Calculated bulk modulus and shear modulus of crystals that contain phosphorus

The table lists the bulk modulus and shear modulus of 10 crystals that contain phosphorus, calculated with PET-OMat-S in UPET.

\begin{tabular}{lrr}
\hline
crystal & bulk modulus (GPa) & shear modulus (GPa) \\
\hline
Sr4In2PN (Amm2) & 28.54 & 14.08 \\
Sr4P3 (I-43d) & 38.17 & 19.12 \\
ZnCdP4 (F222) & 47.13 & 29.38 \\
GaInSbP (Pmm2) & 49.86 & 27.40 \\
AlGa3Sb3P (R3m) & 50.59 & 30.81 \\
CdFeCoSb2P6O24 (R3) & 69.23 & 44.31 \\
Al2PN (Ima2) & 110.83 & 61.20 \\
B8SbAsP6 (Amm2) & 137.97 & 130.44 \\
NbVP2 (Imm2) & 165.65 & 105.00 \\
InTlPt10AsP (Pmm2) & 184.06 & 51.30 \\
\hline
\end{tabular}

B8SbAsP6 has the highest shear modulus in the table (130.44 GPa) and Sr4In2PN the lowest (14.08 GPa). On the whole, the shear modulus is higher where the bulk modulus is higher. InTlPt10AsP and B8SbAsP6 go against this: InTlPt10AsP has the higher bulk modulus (184.06 GPa against 137.97 GPa), yet its shear modulus is lower (51.30 GPa against 130.44 GPa). Whether each of these crystals can be made is not something such calculations reveal, and some are known only on paper.